Calculated with PBEsol+D3(BJ) in SIESTA 5.4.2, the minimum direct gap and effective electron mass of 9 crystals that contain tin are collected in the table below. The column of mean atomic mass needs no calculation, since it follows from the formula.

```
crystal            mean atomic mass (u)  minimum direct gap (eV)  electron mass (mₑ)
SnS2 (Fd-3m)                         61                      1.0               0.359
Na4SnO3 (Cc)                         32                      2.1               1.469
MgSnO3 (R32)                         38                      2.1               0.244
CsLiSnN2 (P-4m2)                     57                      0.9               0.216
Li2CdSnS4 (I-42m)                    47                      1.9               0.240
ZnSnO3 (R32)                         46                      1.2               0.178
SrSnO3 (Imma)                        51                      1.8               0.350
SnO2 (P6_222)                        50                      1.7               0.402
ZnSnO2 (P2_1/m)                      54                      1.5               0.388
```

The mean atomic mass and the minimum direct gap tend to move in opposite directions: crystals with a higher mean atomic mass mostly show a smaller minimum direct gap. With a mean atomic mass of 51 u, SrSnO3 exceeds ZnSnO3 (46 u) in this respect, yet the minimum direct gap of SrSnO3, 1.8 eV, is larger than that of ZnSnO3, 1.2 eV.